Lattice parameter b, lattice parameter c and density of states near the Fermi level across a set of crystals of space group P2/m

We start from 6 crystals of space group P2/m. For each of them the table gives the lattice parameter b, lattice parameter c and density of states near the Fermi level, calculated at the rVV10 level with the unnamed code.

```
crystal	b (Å)	c (Å)	DOS within 0.2 eV of the Fermi level (states/eV per atom)
HfPtTe4	4.081	6.8997	0.40
TaSnTe4	3.894	7.6075	0.48
ZrTaTe4	3.871	6.8275	0.57
PtMoSe4	3.609	6.6396	0.64
ZrMoS4	3.475	6.0519	0.59
PtWS4	3.470	6.3045	0.49
```

No crystal in the table exceeds PtMoSe4 in density of states near the Fermi level (0.64 states/eV per atom), and none falls below HfPtTe4 (0.40 states/eV per atom). Crystals with a higher density of states near the Fermi level mostly have a smaller lattice parameter c, although this is a tendency rather than a strict rule. Compare TaSnTe4 with HfPtTe4. Although TaSnTe4 has the higher density of states near the Fermi level of the two (0.48 states/eV per atom against 0.40 states/eV per atom), its lattice parameter c of 7.6075 Å is larger than the 6.8997 Å of HfPtTe4. If we take only the 3 crystals that contain tellurium, we find a mean density of states near the Fermi level of 0.48 states/eV per atom, compared with 0.57 states/eV per atom for all others.